Calculated values of band gap and effective electron mass for 9 crystals that contain yttrium are collected in the table. The calculations used r2SCAN in VASP. All structures come from an earlier relaxation with PBE, a different method. The column of mean atomic mass follows from the formula alone.

```
crystal    structure  mean atomic mass (u)  band gap (eV)  electron mass (mₑ)
YGaIn2N4          Cm                 55.54          0.722                 0.1
Y2GaInN4          Cm                 52.30          1.210                 0.2
Y2Al3BN6        P3m1                 29.47          1.433                 0.3
YScGa2N4          Cm                 41.17          1.697                 0.2
Y2GaInO6       P-6m2                 45.83          2.679                 0.4
LaYBr3Cl3        P-6                 71.73          3.905                 2.5
La5YO9            R3                 61.83          4.334                 1.2
Y2SiGeO7          Cm                 35.50          4.993                 0.5
LaYAlGaO6         R3                 42.05          5.309                 0.6
```

On the whole, the crystals with a larger effective electron mass are also those with a larger band gap, with some exceptions. LaYBr3Cl3 runs against this: its effective electron mass is larger than that of Y2SiGeO7 (2.5 mₑ against 0.5 mₑ), yet its band gap, 3.905 eV, is smaller than the 4.993 eV of Y2SiGeO7.

Taking the 4 crystals that contain nitrogen as one group, their mean band gap is 1.266 eV, against 4.244 eV for the rest. Looking at the band gap alone, the range runs from 0.722 eV for YGaIn2N4 to 5.309 eV for LaYAlGaO6.